Crystals of space group Pnma: formation energy and effective electron mass

Calculations with rev-vdW-DF2, performed in Quantum ESPRESSO, provide the formation energy and effective electron mass of the 9 crystals of space group Pnma gathered in the following table.

\begin{tabular}{lrr}
\hline
crystal & formation energy (eV/atom) & electron mass (mₑ) \\
\hline
BePbF4 & -2.920 & 0.802 \\
BeGeF4 & -2.754 & 1.043 \\
Y2Se3 & -1.956 & 0.420 \\
PbICl & -1.134 & 0.384 \\
SnBr2 & -1.025 & 0.533 \\
SnICl & -1.010 & 0.455 \\
SnS & -0.600 & 0.194 \\
GeSe & -0.252 & 0.234 \\
P2S3 & -0.154 & 0.342 \\
\hline
\end{tabular}

At one end of the range stands BeGeF4, with an effective electron mass of 1.043 mₑ, and at the other SnS, with 0.194 mₑ. The effective electron mass and the formation energy broadly move in opposite directions: where the effective electron mass is larger, the formation energy is usually lower. Not every pair follows this pattern. Although SnBr2 has a larger effective electron mass than Y2Se3, 0.533 mₑ versus 0.420 mₑ, its formation energy of -1.025 eV/atom is higher than that of Y2Se3, which is -1.956 eV/atom.